For 8 point defects in crystals that contain nitrogen, the substitution energy, distance to the site's neighbours and change in volume per atom were computed with UPET 0.3.1 using PET-OMat-S. The values are collected in the table below.

```json
[
  {"crystal": "AlBN2", "crystal structure": "P3m1", "defect": "Mg-doped, −2% biaxial strain in the (0001) plane, cell of 32 atoms", "substitution energy (eV)": 3.29, "mean distance to neighbours (Å)": 1.915, "change in volume (%)": 0.957},
  {"crystal": "CuCSN", "crystal structure": "P6_3mc", "defect": "Zn-doped, cell of 32 atoms", "substitution energy (eV)": -0.21, "mean distance to neighbours (Å)": 1.931, "change in volume (%)": 0.937},
  {"crystal": "MoN", "crystal structure": "P6_3/mmc", "defect": "Nb-doped, −0.8% biaxial strain in the (0001) plane, cell of 32 atoms", "substitution energy (eV)": -1.27, "mean distance to neighbours (Å)": 2.165, "change in volume (%)": 0.186},
  {"crystal": "Hf3VN4", "crystal structure": "Cmmm", "defect": "B-doped, cell of 32 atoms", "substitution energy (eV)": 2.22, "mean distance to neighbours (Å)": 2.233, "change in volume (%)": 1.214},
  {"crystal": "TaNbN2", "crystal structure": "Cm", "defect": "Hf-doped, cell of 24 atoms", "substitution energy (eV)": -0.89, "mean distance to neighbours (Å)": 2.261, "change in volume (%)": 0.487},
  {"crystal": "ScAl5N6", "crystal structure": "C2/m", "defect": "S-doped, cell of 36 atoms", "substitution energy (eV)": 3.56, "mean distance to neighbours (Å)": 2.291, "change in volume (%)": 4.263},
  {"crystal": "TaWN2", "crystal structure": "Pmm2", "defect": "Cl-doped, cell of 32 atoms", "substitution energy (eV)": 5.57, "mean distance to neighbours (Å)": 2.373, "change in volume (%)": 2.603},
  {"crystal": "Mg3BN3", "crystal structure": "P6_3/mmc", "defect": "As-doped, cell of 56 atoms", "substitution energy (eV)": 3.07, "mean distance to neighbours (Å)": 2.406, "change in volume (%)": 3.979}
]
```

Broadly speaking, change in volume per atom and substitution energy move together: the crystals whose change in volume per atom is larger mostly show a higher substitution energy. A comparison of B-doped Hf3VN4 with Mg-doped AlBN2 runs the other way. With 1.214 % against 0.957 %, the change in volume per atom of B-doped Hf3VN4 is larger, while its substitution energy, 2.22 eV against 3.29 eV, is lower. The substitution energy ranges from -1.27 eV for Nb-doped MoN to 5.57 eV for Cl-doped TaWN2.